Below, 7 crystals of space group P2_1/m that contain boron are compared by their lattice parameter a and lattice parameter b. Every entry is a calculated result, obtained with PBEsol in GPAW.

| crystal | a (Å) | b (Å) |
|---|---|---|
| MnWB4 | 5.082 | 2.9622 |
| CoRuB2 | 4.066 | 3.3226 |
| MnCoB2 | 3.976 | 3.0113 |
| CoPtB2 | 4.080 | 3.1801 |
| CoNiB2 | 3.884 | 2.9667 |
| FeCoB2 | 3.930 | 3.0050 |
| FeNiB2 | 3.928 | 3.0143 |

The lattice parameter b ranges from 2.9622 Å for MnWB4 to 3.3226 Å for CoRuB2. There is no discernible relation between the lattice parameter b and the lattice parameter a in these data. With lattice parameters b of 2.9622 Å and 2.9667 Å, MnWB4 and CoNiB2 are close in lattice parameter b. In lattice parameter a they are far apart, at 5.082 Å and 3.884 Å.